What follows is a table of bulk modulus, density and longitudinal speed of sound for 13 crystals that contain selenium, computed with PET-OMat-S in UPET.

| crystal | structure | bulk modulus (GPa) | density (g/cm³) | longitudinal speed of sound (km/s) |
|---|---|---|---|---|
| CdHg3Se4 | P-43m | 41.4 | 6.99 | 2.95 |
| Mg2Cd2TeSe3 | C2 | 42.0 | 4.42 | 3.75 |
| Cd3CoSeS3 | Amm2 | 52.4 | 4.77 | 4.08 |
| Zn4Te2SeS | P1 | 50.6 | 5.09 | 4.04 |
| LiSbSe2 | Cmme | 46.6 | 5.07 | 3.98 |
| CaY2Te2Se2 | P2/m | 36.0 | 4.67 | 3.79 |
| Ag4Bi4Se7S | R3m | 54.8 | 7.71 | 3.16 |
| MgCd2Se2S | Imm2 | 47.3 | 4.42 | 3.95 |
| Sc2Se3 | Immm | 45.0 | 4.38 | 4.32 |
| BeCu2SnSe4 | Ama2 | 54.7 | 5.33 | 3.87 |
| Zn5TeSeS3 | Imm2 | 59.5 | 4.63 | 4.60 |
| PtSn3Se7S | Cm | 31.4 | 5.88 | 3.13 |
| Cd6Te4SeS | Cm | 38.0 | 5.37 | 3.25 |

Zn5TeSeS3 has the highest longitudinal speed of sound in the table, at 4.60 km/s. The lowest longitudinal speed of sound belongs to CdHg3Se4, at 2.95 km/s. The density and the longitudinal speed of sound mostly move in opposite directions here, with a higher density usually meaning a lower longitudinal speed of sound. The tendency does not hold for Zn4Te2SeS and Mg2Cd2TeSe3. Although Zn4Te2SeS has a higher density (5.09 g/cm³ against 4.42 g/cm³), its longitudinal speed of sound (4.04 km/s) is higher than that of Mg2Cd2TeSe3 (3.75 km/s).